This table gives maximum atomic spin moment and gap between filled and empty levels for 8 point defects in crystals that contain iron. The values are not measured. They were calculated with HSE06, using VASP. The structures used here are not relaxed with the same method. They were relaxed earlier with r2SCAN.

```
crystal     crystal structure                            defect  max. spin moment of an atom (μB)  gap between filled and empty levels (eV)
FeF3                     R-3c         O-doped, cell of 32 atoms                               4.4                                      2.19
NbFeO4                   P2/c  H interstitial, cell of 25 atoms                               4.2                                      0.91
Ba2NbFeO6               Fm-3m        Ta-doped, cell of 40 atoms                               4.2                                      2.68
Fe2Se3O9               P6_3/m      Fe vacancy, cell of 27 atoms                               4.2                                      1.19
BiFeO3                    R3c        Be-doped, cell of 40 atoms                               4.1                                      0.00
CaFeSeO                  Pnma      Fe vacancy, cell of 31 atoms                               3.9                                      1.92
LiLa2FeO6                 R-3        Ba-doped, cell of 40 atoms                               2.8                                      0.00
Nb2FePtSn2              I-42d      Nb vacancy, cell of 23 atoms                               2.6                                      0.00
```

In general, the gap between filled and empty levels is larger where the maximum atomic spin moment is larger, although there are exceptions. The H interstitial in NbFeO4 and the Fe vacancy in CaFeSeO do not follow this tendency. The H interstitial in NbFeO4 has the larger maximum atomic spin moment (4.2 μB against 3.9 μB), but its gap between filled and empty levels is smaller (0.91 eV against 1.92 eV).